## Computed mean nearest-neighbour distance, formation energy and lattice parameter c of crystals of space group I-4 that contain arsenic

For 7 crystals of space group I-4 that contain arsenic, the mean nearest-neighbour distance, formation energy and lattice parameter c given here were computed at the WC level using SIESTA.

| crystal | mean nearest-neighbour distance (Å) | formation energy (eV/atom) | c (Å) |
|---|---|---|---|
| MgCdSi2As4 | 2.44 | -0.2035 | 10.8877 |
| Cd2SiGeAs4 | 2.46 | -0.0693 | 11.2121 |
| Zn2SiSnAs4 | 2.44 | -0.1139 | 11.4069 |
| Cd2GeSnAs4 | 2.54 | -0.0597 | 11.7660 |
| Cd2GePbAs4 | 2.55 | 0.0207 | 11.9849 |
| MgHgSn2As4 | 2.64 | -0.1527 | 12.0724 |
| MgHgPb2As4 | 2.67 | 0.0050 | 12.4823 |

Taken as a whole, the entries with a larger lattice parameter c also show a larger mean nearest-neighbour distance in most cases. Zn2SiSnAs4 and Cd2SiGeAs4 run counter to this tendency. Zn2SiSnAs4 has the larger lattice parameter c of the two, 11.4069 Å against 11.2121 Å, but a smaller mean nearest-neighbour distance, 2.44 Å against 2.46 Å. Splitting the table by whether the crystals contain silicon gives mean lattice parameters c of 11.1689 Å for those 3 and 12.0764 Å for the rest. The lattice parameter c is largest for MgHgPb2As4 and smallest for MgCdSi2As4, with values of 12.4823 Å and 10.8877 Å respectively.